Formation energy and mean nearest-neighbour distance for a set of crystals that contain indium

Table contents: formation energy and mean nearest-neighbour distance of 18 crystals that contain indium, from PET-MAD-S 1.6 calculations performed with UPET 0.3.1. The mean atomic mass is not a calculated quantity. It follows directly from the chemical formula.

| crystal | structure | formation energy (eV/atom) | mean nearest-neighbour distance (Å) | mean atomic mass (u) |
|---|---|---|---|---|
| InSb2P3 | P-6m2 | 0.2457 | 2.6777 | 75.2 |
| InBSbAs | Pm | 0.2154 | 2.3254 | 80.6 |
| InS | CsCl type | -0.2420 | 2.9889 | 73.4 |
| InP | R-3m | -0.2780 | 2.3876 | 72.9 |
| GaInTeSe | P3m1 | -0.2872 | 2.6831 | 97.8 |
| Ga2InBN4 | P3m1 | -0.2947 | 1.8211 | 40.1 |
| AlIn5N6 | P-4m2 | -0.3296 | 2.1009 | 57.1 |
| Sc3In | Cu3Au type | -0.3437 | 3.2026 | 62.4 |
| Ga2InP3 | Imm2 | -0.4584 | 2.3877 | 57.9 |
| In2TeS | Pmn2_1 | -0.5317 | 2.6284 | 97.3 |
| Sr4AlIn3Sn4 | P3m1 | -0.5985 | 3.0380 | 99.7 |
| LaIn | CsCl type | -0.6028 | 3.4097 | 126.9 |
| SrInSn | P6_3/mmc | -0.6309 | 3.0676 | 107.0 |
| LiInTe2 | P3m1 | -0.7288 | 2.7298 | 94.2 |
| Sc2Ga2InN5 | R-3m | -0.9336 | 2.1859 | 41.4 |
| Sc3InN4 | P4/mmm | -1.6402 | 2.2319 | 38.2 |
| Cs2InAgF6 | Fm-3m | -2.6581 | 2.3468 | 60.2 |
| Na3InF6 | P2_1/c | -2.9685 | 2.1296 | 29.8 |

Among the listed crystals, formation energy is highest for InSb2P3 (0.2457 eV/atom) and lowest for Na3InF6 (-2.9685 eV/atom). Within this table, mean atomic mass does not follow formation energy in any evident way.